Survey of electron affinity, ionisation energy and band gap in films with (0001) faces

Using GPAW with HSE06@PBE, we computed the electron affinity, ionisation energy and band gap for a set of 13 films with (0001) faces, listed in the table that follows. All calculations start from structures relaxed earlier with PBE.

```
crystal         crystal structure                     film  electron affinity (eV)  ionisation energy (eV)  band gap (eV)
Rh4Ir2S9(0001)                  –   8 Å, Ir at the surface                   5.196                    5.73            0.5
Rh2S3(0001)                     –   8 Å, Rh at the surface                   4.973                    5.62            0.6
SrCd2P2(0001)               P-3m1                    7.3 Å                   3.223                    4.63            1.4
Si(0001)                 P6_3/mmc          9.5 Å, H-capped                   3.463                    4.96            1.5
CaMg2Sb2(0001)              P-3m1                   22.7 Å                   2.465                    4.24            1.8
Ge3N4(0001)                     –    8 Å, N at the surface                   4.920                    6.78            1.9
In2Rh4S9(0001)                  –   8 Å, In at the surface                   4.045                    6.06            2.0
Y2O3(0001)                   R-3c                    7.6 Å                   1.094                    5.20            4.1
AlN(0001)                       –  15 Å, Al at the surface                   1.668                    6.03            4.4
Ga2O3(0001)                  R-3c                    6.8 Å                   3.886                    8.40            4.5
AlGaO3(0001)                    –   9 Å, Ga at the surface                   2.651                    7.88            5.2
MgGeO3(0001)                  R-3                   18.6 Å                   1.830                    7.15            5.3
MgSiO3(0001)                  R-3                    9.1 Å                   0.925                    6.49            5.6
```

The band gap spans from 0.5 eV for Rh4Ir2S9(0001) up to 5.6 eV for MgSiO3(0001). Crystals with a larger band gap mostly have a smaller electron affinity, though the trend is not strict. An exception to this trend shows up with Ga2O3(0001) and CaMg2Sb2(0001). Although Ga2O3(0001) has the larger band gap of the two (4.5 eV against 1.8 eV), its electron affinity is larger, at 3.886 eV against 2.465 eV. Ge3N4(0001) does not follow the tendency either. Its band gap of 1.9 eV is larger than the 1.4 eV of SrCd2P2(0001), while its electron affinity of 4.920 eV is larger than that of SrCd2P2(0001), which is 3.223 eV. Averaged over the 5 crystals that contain oxygen, the band gap is 4.9 eV. For the others it is 1.8 eV.